The table lists electron affinity, effective hole mass and ionisation energy for 6 sheets that contain tellurium, all computed with PBEsol+D3(BJ) in GPAW. Geometries come from an earlier relaxation with PBE+D3(BJ).

```
crystal	form	electron affinity (eV)	hole mass (mₑ)	ionisation energy (eV)
Bi2Sb4Te3Se6	2 layers	4.6	0.3	5.079
Sb2Te2O	2 layers	4.0	0.4	4.396
BiSbTe2Se	2 layers	4.4	0.3	4.817
TeO2	single layer	3.1	0.7	5.622
InTe	single layer	3.9	3.4	5.507
Bi2Sb4Te6Se3	2 layers	4.3	0.2	4.774
```

Where the electron affinity is larger, the effective hole mass is mostly smaller. An exception: Bi2Sb4Te3Se6 has a larger electron affinity than Bi2Sb4Te6Se3 (4.6 eV, 4.3 eV), and still its effective hole mass is larger (0.3 mₑ, 0.2 mₑ). Averaged over the 3 crystals that contain selenium, the effective hole mass is 0.3 mₑ, against 1.5 mₑ for the rest.